Each row of the table is one of 12 crystals of two elements. The columns give band gap and formation energy, calculated with r2SCAN+D4 and the program VASP.

| crystal | band gap (eV) | formation energy (eV/atom) |
|---|---|---|
| B6P (R-3m) | 2.7 | -0.332 |
| InN (zinc blende) | 0.0 | -0.169 |
| CdS (rock salt) | 0.7 | -0.772 |
| Se3S (Im-3m) | 0.0 | 0.315 |
| SiS2 (Ibam) | 3.2 | -0.815 |
| SiO2 (P3_121) | 6.7 | -3.087 |
| Si3N4 (Fd-3m) | 4.1 | -1.248 |
| LuTe (rock salt) | 0.0 | -1.295 |
| Al3Cu (Cu3Au type) | 0.0 | -0.028 |
| NaI (I4_1/amd) | 3.5 | -1.524 |
| Si3N4 (I-43d) | 4.7 | -1.301 |
| Zn2Si (antifluorite) | 0.0 | 0.109 |

- Of all the crystals, Se3S has the highest formation energy, with 0.315 eV/atom. At the other end stands SiO2, with -3.087 eV/atom.
- Compare any two crystals in the table. In most cases, the one with the higher formation energy has the smaller band gap.
- B6P and LuTe run against this tendency. Although B6P has the higher formation energy (-0.332 eV/atom, compared with -1.295 eV/atom for LuTe), its band gap of 2.7 eV is larger than the 0.0 eV of LuTe.